## Minimum direct gaps across crystals of space group Pm

For 7 crystals of space group Pm, the minimum direct gaps were calculated with HSE06, using VASP. The results are collected in the table that follows. All structures entered the calculations already relaxed, the relaxation having been done with rVV10. Mean atomic masses follow from the chemical formulas and are therefore not computed quantities.

```
crystal    minimum direct gap (eV)  mean atomic mass (u)
Sn4TeSeS2                     1.18                    93
W4Te7Se                       1.16                   142
CdSn5S6                       1.31                    75
GeSnSeS                       1.39                    76
CdSn5O6                       2.15                    67
Pb4TeSeS2                     1.06                   137
Mo4Te7Se                      1.19                   113
```

The table points to an inverse tendency: the mean atomic mass mostly declines as the minimum direct gap grows. One departure from the rule concerns W4Te7Se and Pb4TeSeS2. Although W4Te7Se has the larger minimum direct gap (1.16 eV, compared with 1.06 eV), its mean atomic mass of 142 u is higher than the 137 u of Pb4TeSeS2.